## Change in volume per atom and density of states near the Fermi level for a set of point defects in crystals that contain gold

This table summarizes change in volume per atom and density of states near the Fermi level of 8 point defects in crystals that contain gold, as computed at the r2SCAN+SOC level with the unnamed plane-wave code.

```
crystal   crystal structure                      defect  change in volume (%)  DOS within 0.4 eV of the Fermi level (states/eV per atom)
Cu3Au            Cu3Au type  In-doped, cell of 32 atoms                 0.814                                                       0.30
CaAu2Ge2             I4/mmm  Sb-doped, cell of 25 atoms                 2.460                                                       0.29
Nb3Au2               I4/mmm  Cu-doped, cell of 25 atoms                −1.095                                                       0.62
Au                      fcc  Zr-doped, cell of 27 atoms                 0.910                                                       0.38
Au5Sn                   R32  Re-doped, cell of 24 atoms                −1.955                                                       0.42
AuSn              NiAs type  Ta-doped, cell of 32 atoms                −0.862                                                       0.39
Ti3Au                 Pm-3n                    12.5% Ni                −1.085                                                       1.04
CuAu                 P4/mmm                    12.5% Ag                −0.059                                                       0.28
```

Where the density of states near the Fermi level is higher, the change in volume per atom is usually smaller. Compared with CuAu with 12.5% Ag, Zr-doped Au has a higher density of states near the Fermi level (0.38 states/eV per atom versus 0.28 states/eV per atom) and yet a larger change in volume per atom (0.910 % versus −0.059 %).